What follows is a table of 6 crystals that contain arsenic together with their band gaps. The values are not measured but calculated, using HSE06 as implemented in the unnamed plane-wave code. All structures had first been relaxed with r2SCAN, and the present calculations were carried out on these relaxed structures. The column of mean atomic masses is derived from the formulae and does not depend on the calculations.

```
crystal   structure  mean atomic mass (u)  band gap (eV)
B6AsN5           Cm                    17            1.4
Al6AsN5          Cm                    26            0.7
B2AsP            Cm                    32            1.8
Ga6AsN5          Cm                    47            0.0
LaAs2        P2_1/c                    96            0.4
BaRu2As2     I4/mmm                    98            0.0
```

The mean atomic mass broadly moves against the band gap, so that crystals whose band gap is larger tend to have a mean atomic mass that is lower. The tendency does not hold everywhere. Compared with B6AsN5, B2AsP has the larger band gap (1.8 eV against 1.4 eV) but a mean atomic mass that is higher, 32 u against 17 u. The series B6AsN5 1.4 eV, Al6AsN5 0.7 eV, Ga6AsN5 0.0 eV differs only in one element, taken from successively lower rows of the same group, and the band gap drops at every step.